**Crystals of space group R-3m, with calculated band gap on the k-point mesh and net spin moment per atom**

Using VASP and r2SCAN, the band gap on the k-point mesh and net spin moment per atom were calculated for 15 crystals of space group R-3m. The results are tabulated below. The crystal structures used here had previously been relaxed with PBE+U. Gaps under 0.1 eV are given as zero.

```
crystal      gap on the k-point mesh (eV)  net moment per atom (μB)
Cs2HfNi3F12                           2.7                      0.11
Y4Hf3MnO14                            2.5                      0.14
K2LiCr3F12                            2.4                      0.50
Rb2LiCr3F12                           2.3                      0.50
Cs2LiCr3F12                           2.3                      0.50
Rb2Ni3SnF12                           2.1                      0.11
Mn3Pb2O8                              1.4                      0.69
FeCo5O8                               1.0                      0.00
VFe2Ni3O8                             0.6                      0.21
SrV3CoO8                              0.3                      0.00
NiOs2O6                               0.0                      0.12
Li2Mn3RhO8                            0.0                      0.71
Na2HfCr3O8                            0.0                      0.57
Co5SbO8                               0.0                      0.15
Li3ZnNi4O8                            0.0                      0.31
```

A mean band gap on the k-point mesh of 2.4 eV is found for the 5 crystals that contain fluorine, against 0.6 eV for all other entries. The net spin moment per atom and the band gap on the k-point mesh appear to be unrelated for the crystals considered here.

These results do not indicate whether every crystal listed can be made. Some of them exist only on paper.